**A table of mean nearest-neighbour distance, density and formation energy for crystals that contain phosphorus**

Using PBEsol as implemented in Quantum ESPRESSO, we computed the mean nearest-neighbour distance, density and formation energy of 10 crystals that contain phosphorus, and the table shows them side by side. Unlike the other columns, the mean atomic mass comes straight from the formula rather than from the calculations.

| crystal | structure | mean nearest-neighbour distance (Å) | density (g/cm³) | mean atomic mass (u) | formation energy (eV/atom) |
|---|---|---|---|---|---|
| Ru4GeP | P4mm | 2.3220 | 10.13 | 85 | -0.1202 |
| In3SbP2 | P3m1 | 2.5850 | 5.18 | 88 | -0.1101 |
| Ga2PN | Ima2 | 2.0721 | 4.94 | 46 | -0.2547 |
| Ga7Sb3P4 | R3m | 2.4231 | 4.93 | 70 | -0.2061 |
| In2BP3 | I-4m2 | 2.3011 | 4.61 | 56 | 0.0520 |
| Al3Ga3PN5 | Cm | 1.9449 | 4.41 | 33 | -0.7819 |
| AlPSe4 | I-4 | 2.2577 | 4.08 | 62 | -0.3536 |
| Al2In2AsP3 | Pmm2 | 2.4296 | 4.02 | 56 | -0.3617 |
| BaPH | R3m | 1.9123 | 3.96 | 56 | -0.7734 |
| Zn2PHS5 | P-1 | 1.9598 | 3.04 | 36 | -0.4168 |

Of all the crystals listed, In2BP3 has the highest formation energy (0.0520 eV/atom) and Al3Ga3PN5 the lowest formation energy (-0.7819 eV/atom). Sorting the table by formation energy reveals a broad trend: crystals with a higher formation energy mostly have a higher density too. One pair that goes against it is In2BP3 and Ru4GeP. Although In2BP3 has the higher formation energy, 0.0520 eV/atom compared with -0.1202 eV/atom, its density of 4.61 g/cm³ is lower than the 10.13 g/cm³ of Ru4GeP. A mean formation energy of -0.1399 eV/atom for the 3 crystals that contain indium stands against -0.4152 eV/atom for all the others.